We calculate the densities of states near the Fermi level of 16 crystals of space group Amm2 with LDA in GPAW 26.7.0, and the table below gives the results. A relaxation with rev-vdW-DF2 provides the crystal structures for these calculations. The column of mean atomic masses needs no calculation, since the formula fixes it.

| crystal | mean atomic mass (u) | DOS within 0.2 eV of the Fermi level (states/eV per atom) |
|---|---|---|
| Hg2SeS | 128.1 | 0.382 |
| Zr2Pb2Te3Se3 | 121.7 | 0.232 |
| SnPbSbCl | 120.8 | 0.340 |
| HgSnTeS | 119.7 | 0.283 |
| SnPbSbF | 116.7 | 0.417 |
| SnPbSbH | 112.2 | 0.401 |
| Sr2Zr2Te3Se3 | 97.7 | 0.211 |
| Ca2Zr2Te3Se3 | 88.2 | 0.207 |
| Ru2Br3Cl3 | 68.5 | 0.729 |
| AlCuSe2 | 62.1 | 0.200 |
| ZnNiN2Cl2 | 37.2 | 0.420 |
| SnPbH8 | 33.4 | 0.155 |
| CoCuO4 | 31.1 | 0.746 |
| NiCuO4 | 31.0 | 0.529 |
| FeCuO4 | 30.6 | 0.846 |
| GePbH8 | 28.8 | 0.183 |

Of all entries, FeCuO4 shows the highest density of states near the Fermi level (0.846 states/eV per atom) and SnPbH8 the lowest density of states near the Fermi level (0.155 states/eV per atom). The mean atomic mass does not follow the density of states near the Fermi level in any clear way in this set. We find nearly the same density of states near the Fermi level for SnPbSbF and ZnNiN2Cl2, 0.417 states/eV per atom and 0.420 states/eV per atom, while their values of mean atomic mass, 116.7 u and 37.2 u, differ clearly.